## Crystals of space group Pm and their Poisson's ratio and formation energy

We used UPET with PET-MAD-S 1.6+D3(BJ) to calculate the Poisson's ratio and formation energy of 9 crystals of space group Pm. The table shows the values. Unlike the other columns, the mean atomic mass comes from the formula, not from the calculations.

```
crystal       Poisson's ratio  formation energy (eV/atom)  mean atomic mass (u)
YSc4AlN6                 0.19                     −2.0293                 31.65
Mo4TeSe2S5               0.21                     −0.8713                 69.14
Mo4Te3S5                 0.23                     −0.7235                 77.24
Ga4In4Se7S               0.26                     −0.6747                 82.69
PtSnSe2S2                0.25                     −0.4961                 89.31
Sb4TeSeS2I4              0.28                     −0.4809                105.44
Al2In2SbAs2P             0.29                     −0.3885                 73.27
In4AsP3                  0.31                     −0.3531                 78.39
GeSnSe3S                 0.29                     −0.3173                 76.72
```

The Poisson's ratio tends to be higher in crystals whose formation energy is higher. Compare PtSnSe2S2 and Ga4In4Se7S. The formation energy is −0.4961 eV/atom for PtSnSe2S2 and −0.6747 eV/atom for Ga4In4Se7S. The Poisson's ratio of PtSnSe2S2, 0.25, is nevertheless lower than that of Ga4In4Se7S, 0.26.

Crystals that contain indium (3 of them) have a mean Poisson's ratio of 0.29, compared with 0.24 for the others. In4AsP3 has the highest Poisson's ratio, at 0.31, and YSc4AlN6 the lowest, at 0.19.